## Calculated values: change in volume per atom and substitution energy of point defects in crystals that contain carbon

The table lists change in volume per atom and substitution energy for 12 point defects in crystals that contain carbon. All values were calculated with r2SCAN in the unnamed code.

| crystal | crystal structure | defect | change in volume (%) | substitution energy (eV) |
|---|---|---|---|---|
| Al4C3 | R-3m | Sb-doped, cell of 63 atoms | 3.964 | 6.60 |
| SiC | P6_3mc | As-doped, cell of 72 atoms | 2.140 | 4.61 |
| ZrSiC2 | P6_3mc | La-doped, cell of 32 atoms | 2.118 | 3.00 |
| Si4GeC2 | R3m | Sn-doped, cell of 42 atoms | 1.287 | 1.87 |
| Y2C3N6 | C2/m | Al-doped, cell of 33 atoms | 1.080 | 1.85 |
| HfSiC2 | P6_3mc | Ga-doped, +0.8% biaxial strain in the (0001) plane, cell of 32 atoms | 0.464 | 1.69 |
| Cr23C6 | Fm-3m | W-doped, cell of 29 atoms | 1.530 | 0.75 |
| Sc2C | CdI2 type | Nb-doped, cell of 27 atoms | -1.723 | 0.38 |
| Si3GeC2 | I-4m2 | N-doped, cell of 30 atoms | -1.266 | 0.20 |
| HfWCN | P3m1 | F-doped, cell of 36 atoms | 0.766 | -0.92 |
| Ta3Nb2C5 | R-3m | Ti-doped, cell of 40 atoms | -0.448 | -0.98 |
| Nb4WCN4 | P3m1 | F-doped, cell of 40 atoms | 0.328 | -1.09 |

The change in volume per atom and the substitution energy tend to go together. A larger change in volume per atom usually comes with a higher substitution energy. Not every pair fits. For F-doped Nb4WCN4 the change in volume per atom is 0.328 %, for Nb-doped Sc2C it is -1.723 %, so F-doped Nb4WCN4 has the larger change in volume per atom. Its substitution energy, -1.09 eV, is still lower than that of Nb-doped Sc2C, 0.38 eV. W-doped Cr23C6 and Al-doped Y2C3N6 likewise do not follow the tendency. With 1.530 %, the change in volume per atom of W-doped Cr23C6 is larger than the 1.080 % of Al-doped Y2C3N6. Its substitution energy of 0.75 eV is nonetheless lower than 1.85 eV. The defects carry no charge. Atoms are exchanged with the pure elements in the energies given.